For 8 crystals that contain silver, we calculated the band gaps with rSCAN as implemented in Quantum ESPRESSO. The geometries come from an earlier relaxation with r2SCAN. Unlike the other columns, the mean atomic mass was not calculated but taken from the formula.

```
crystal,structure,band gap (eV),mean atomic mass (u)
Nb3AlAgMo3,Pmm2,0.00,87.7
AgMo,Cmmm,0.00,101.9
Cs2AgAuBr6,I4/mmm,0.67,105.0
Cs2AgAuCl6,I4/mmm,0.69,78.3
AgCl,rock salt,1.39,71.7
Cs6CuAgO2,P-6m2,1.70,100.1
NaAgCl2,P3m1,2.51,50.4
ScAg3Cl4F2,I4/mmm,3.00,54.8
```

A larger band gap generally goes with a lower mean atomic mass, although not in every case. A departure from this pattern appears for Cs6CuAgO2 and Cs2AgAuCl6. The band gap is larger for Cs6CuAgO2 (1.70 eV) than for Cs2AgAuCl6 (0.69 eV), yet the mean atomic mass is higher for Cs6CuAgO2 (100.1 u) than for Cs2AgAuCl6 (78.3 u).